### Density of states near the Fermi level and work function across a set of films with (111) faces

The following table summarises calculated density of states near the Fermi level and work function for 6 films with (111) faces, obtained with PBEsol in PySCF. The crystal structures were not relaxed with the method used for the properties but, in a preceding step, with PBE.

```
crystal      crystal structure                     film  DOS within 0.2 eV of the Fermi level (states/eV per atom)  work function (eV)
Au(111)                      –  12 Å, Au at the surface                                                        0.3               5.334
Pd(111)                    fcc                   11.4 Å                                                        2.3               5.248
PdPt3(111)          Cu3Au type                   11.4 Å                                                        2.0               5.720
Au3Pt2(111)                  –  12 Å, Pt at the surface                                                        0.6               6.000
Ru(111)                    fcc                    6.6 Å                                                        1.0               5.354
PtSn2(111)            fluorite                    3.8 Å                                                        0.7               4.171
```

Neither a rising nor a falling tendency of the density of states near the Fermi level with the work function can be made out in these data. The work function ranges from 4.171 eV for PtSn2(111) to 6.000 eV for Au3Pt2(111).